## Computed values for crystals that contain platinum: minimum optical phonon frequency, formation energy and Young's modulus

Each row of the table is one of 10 crystals that contain platinum. The minimum optical phonon frequency, formation energy and Young's modulus are given for each. The calculations used SevenNet-l3i5 and were run in SevenNet 0.13.0.

```json
[
  {"crystal": "Ni3Pd2PtSi2 (Pm)", "min. optical phonon at Γ (cm⁻¹)": 89.79, "formation energy (eV/atom)": -0.510, "Young's modulus (GPa)": 133},
  {"crystal": "Co3Ni7PdPt (Pmmm)", "min. optical phonon at Γ (cm⁻¹)": 85.48, "formation energy (eV/atom)": 0.035, "Young's modulus (GPa)": 224},
  {"crystal": "PtP2 (C2/c)", "min. optical phonon at Γ (cm⁻¹)": 83.60, "formation energy (eV/atom)": -0.644, "Young's modulus (GPa)": 101},
  {"crystal": "MnNi9Pt2 (P-3m1)", "min. optical phonon at Γ (cm⁻¹)": 76.52, "formation energy (eV/atom)": -0.060, "Young's modulus (GPa)": 190},
  {"crystal": "MnCoNiPt (Pmmm)", "min. optical phonon at Γ (cm⁻¹)": 64.53, "formation energy (eV/atom)": -0.143, "Young's modulus (GPa)": 198},
  {"crystal": "ZnCoPdPt (Pmm2)", "min. optical phonon at Γ (cm⁻¹)": 60.73, "formation energy (eV/atom)": -0.207, "Young's modulus (GPa)": 105},
  {"crystal": "Pt2Ru2SiGe (R3m)", "min. optical phonon at Γ (cm⁻¹)": 51.74, "formation energy (eV/atom)": -0.327, "Young's modulus (GPa)": 141},
  {"crystal": "FeCo2Pt (Cm)", "min. optical phonon at Γ (cm⁻¹)": 38.60, "formation energy (eV/atom)": -0.075, "Young's modulus (GPa)": 167},
  {"crystal": "Cu3Pt3SnSb (Pmm2)", "min. optical phonon at Γ (cm⁻¹)": 34.28, "formation energy (eV/atom)": -0.183, "Young's modulus (GPa)": 40},
  {"crystal": "Pt3Te4Se2 (Cm)", "min. optical phonon at Γ (cm⁻¹)": 28.55, "formation energy (eV/atom)": -0.406, "Young's modulus (GPa)": 29}
]
```

For Co3Ni7PdPt the formation energy is 0.035 eV/atom. No crystal in the table goes above that. For PtP2 it is −0.644 eV/atom, and none goes below. Now compare Young's modulus and formation energy. Crystals with a higher Young's modulus mostly have a higher formation energy as well. This is a tendency, not a strict rule. Here is a case that breaks the rule. Ni3Pd2PtSi2 has a Young's modulus of 133 GPa, Cu3Pt3SnSb one of 40 GPa. So the Young's modulus is higher for Ni3Pd2PtSi2. Its formation energy is −0.510 eV/atom, though, and that is lower than −0.183 eV/atom for Cu3Pt3SnSb.